**A table of densities of states near the Fermi level for crystals that contain iridium**

For this table we took 9 crystals that contain iridium and ran LDA (VWN) calculations in FLEUR MaX-R8.1 to get their densities of states near the Fermi level. Before any of this, the crystal structures had been relaxed with PBEsol. Mean atomic mass was taken straight from the formula rather than from the calculations.

| crystal | structure | mean atomic mass (u) | DOS within 0.2 eV of the Fermi level (states/eV per atom) |
|---|---|---|---|
| Al3NiCuIr | P4mm | 66 | 0.241 |
| Ni3IrSi2Ge2 | Pm | 71 | 0.286 |
| Ni2PtIrSi4 | Pm | 77 | 0.279 |
| Co5Ir | C2/m | 81 | 1.479 |
| V3Ir | Pm-3n | 86 | 0.684 |
| LiIr | WC type | 100 | 0.629 |
| Ta2Co3IrRu2 | C2/m | 117 | 0.983 |
| Mn2Au3Ir3 | P-4m2 | 160 | 0.868 |
| Ir3Mo | P-6m2 | 168 | 0.847 |

Crystals whose mean atomic mass was higher usually had a density of states near the Fermi level that was higher as well, with some exceptions. One exception was Ir3Mo against Co5Ir. Ir3Mo had the higher mean atomic mass (168 u against 81 u), yet its density of states near the Fermi level was lower, 0.847 states/eV per atom against 1.479 states/eV per atom. We grouped together the 3 crystals that contain nickel. Their density of states near the Fermi level averaged 0.269 states/eV per atom, while the other crystals averaged 0.915 states/eV per atom.